Point defects in crystals that contain nitrogen compared by maximum atomic spin moment and maximum gap near the Fermi level

I calculated the maximum atomic spin moment and maximum gap near the Fermi level for 9 point defects in crystals that contain nitrogen with PBEsol, using GPAW 26.7.0, and put the results in the table below.

```
crystal    crystal structure                                                                 defect  max. spin moment of an atom (μB)  max. gap near the Fermi level (eV)
AlN                 wurtzite                      12.5% C, −0.5% biaxial strain in the (0001) plane                             0.200                                 3.2
BN                    Cmc2_1  Si-doped, +1.6% biaxial strain in the (11-20) plane, cell of 32 atoms                             0.195                                 2.7
Si3N4                  I-43d                                                                6.25% C                             0.218                                 2.4
Si5GeN8                  I-4                                                                6.25% C                             0.225                                 2.2
ScInN2                  R-3m   Sc vacancy, −2% biaxial strain in the (0001) plane, cell of 27 atoms                             0.037                                 2.1
MgZnSi2N4               P2_1                              N vacancy (site 4 of 4), cell of 31 atoms                             0.139                                 1.8
Si2N2O                Cmc2_1                                            N vacancy, cell of 29 atoms                             0.174                                 1.8
Si3Ge3N8                  R3                             N vacancy (next to 3 Si), cell of 27 atoms                             0.097                                 1.7
Al2B3N5                   Cm                              N vacancy (site 5 of 5), cell of 29 atoms                             0.053                                 1.1
```

At the top end for maximum gap near the Fermi level is AlN with 12.5% C with 3.2 eV. At the bottom is the N vacancy in Al2B3N5 with 1.1 eV. Crystals with a larger maximum atomic spin moment mostly have a larger maximum gap near the Fermi level as well, though not in every case. One exception is Si5GeN8 with 6.25% C compared with AlN with 12.5% C: the maximum atomic spin moment of Si5GeN8 with 6.25% C is larger (0.225 μB against 0.200 μB), but its maximum gap near the Fermi level is smaller, at 2.2 eV against 3.2 eV.